The density, minimum optical phonon frequency and maximum zone-centre phonon frequency without LO shift reported here for 9 crystals of space group Cmmm are calculated values. They were obtained with GPAW, using PBE.

```
crystal  density (g/cm³)  min. optical phonon at Γ (cm⁻¹)  max. phonon at Γ, no LO shift (cm⁻¹)
SnSiO4               5.7                           142.62                                   804
Ca3BeF8              3.0                          −218.88                                   453
HfMo                12.4                            98.91                                   171
Ca3ZnF8              3.6                           −64.14                                   393
Ta3Nb               14.5                            61.80                                   157
K2PbPCl              3.4                          −151.23                                   307
TiWO4                7.4                           147.79                                   658
HfTiS4               4.6                           −62.92                                   397
GeSn3O8              6.5                           115.73                                   735
```

- The density is highest for Ta3Nb (14.5 g/cm³) and lowest for Ca3BeF8 (3.0 g/cm³).
- Where the minimum optical phonon frequency is higher, the density is mostly higher too.
- Counter to this tendency, the density of SnSiO4 (5.7 g/cm³) is lower than that of Ta3Nb (14.5 g/cm³), even though the minimum optical phonon frequency of SnSiO4 is higher (142.62 cm⁻¹ vs 61.80 cm⁻¹).

Negative entries in the phonon frequency table correspond to imaginary frequencies. A structure with such frequencies is not stable in this form.